Using VASP 6.6.1 at the PBE level, the surface energy and work function were worked out for 8 films with (11-20) faces, as the table shows.

| crystal | crystal structure | film | surface energy (J/m²) | work function (eV) |
|---|---|---|---|---|
| GeC(11-20) | R-3m | 4.9 Å | 1.394 | 4.66 |
| Hf4N3(11-20) | R3m | 8.0 Å | 2.326 | 3.50 |
| In2Bi(11-20) | P6_3/mmc | 8.3 Å | 0.259 | 3.71 |
| CaSiGe(11-20) | R3m | 5.9 Å | 0.832 | 3.57 |
| MgAl(11-20) | R-3m | 9.1 Å | 0.730 | 3.51 |
| Al3B2As3P2(11-20) | R3m | 5.6 Å | 0.705 | 4.81 |
| TaN(11-20) | WC type | 10.3 Å | 3.082 | 4.43 |
| IrRuSi4(11-20) | R-3m | 8.0 Å | 1.229 | 4.78 |

In this table, the work function and the surface energy showed no clear relation to each other. Although the work function of Hf4N3(11-20) (3.50 eV) was close to that of MgAl(11-20) (3.51 eV), their surface energies differed markedly, at 2.326 J/m² and 0.730 J/m².